# Crystals of two elements: calculated Debye temperature, formation energy, effective hole mass and longitudinal speed of sound

For 9 crystals of two elements, the table reports the Debye temperature, formation energy, effective hole mass and longitudinal speed of sound. All entries come from LDA calculations that we run in CP2K.

\begin{tabular}{lrrrrr}
\hline
crystal & structure & elastic Debye temperature (K) & formation energy (eV/atom) & hole mass (mₑ) & longitudinal speed of sound (km/s) \\
\hline
MgO & rock salt & 959.74 & -2.86 & 0.87 & 9.8 \\
MgO & wurtzite & 595.97 & -2.72 & 0.92 & 8.0 \\
AlP & zinc blende & 552.52 & -0.64 & 0.34 & 8.0 \\
MgS & rock salt & 613.02 & -1.53 & 0.49 & 7.8 \\
BAs & zinc blende & 693.13 & -0.04 & 0.24 & 7.8 \\
SiGe & wurtzite & 469.48 & 0.04 & 0.19 & 6.4 \\
SnC & P6\_3mc & 513.10 & 0.83 & 0.34 & 6.4 \\
GaP & zinc blende & 445.69 & -0.43 & 0.20 & 6.2 \\
GeTe & R3m & 256.75 & -0.07 & 0.15 & 3.8 \\
\hline
\end{tabular}

The table spans Debye temperature values between 256.75 K, for GeTe, and 959.74 K, for MgO (rock salt). The Debye temperature and the longitudinal speed of sound follow a common trend: where the Debye temperature is higher, the longitudinal speed of sound is usually higher too. Compared with AlP, MgS has a higher Debye temperature (613.02 K against 552.52 K), yet a lower longitudinal speed of sound (7.8 km/s against 8.0 km/s), contrary to the trend. Another exception involves MgO (wurtzite) and BAs. Here BAs shows the higher Debye temperature, 693.13 K against 595.97 K, and nevertheless a lower longitudinal speed of sound, 7.8 km/s against 8.0 km/s for MgO (wurtzite). We split the table into the 3 crystals that contain magnesium and the others. Their mean Debye temperature is 722.91 K and 488.44 K, respectively.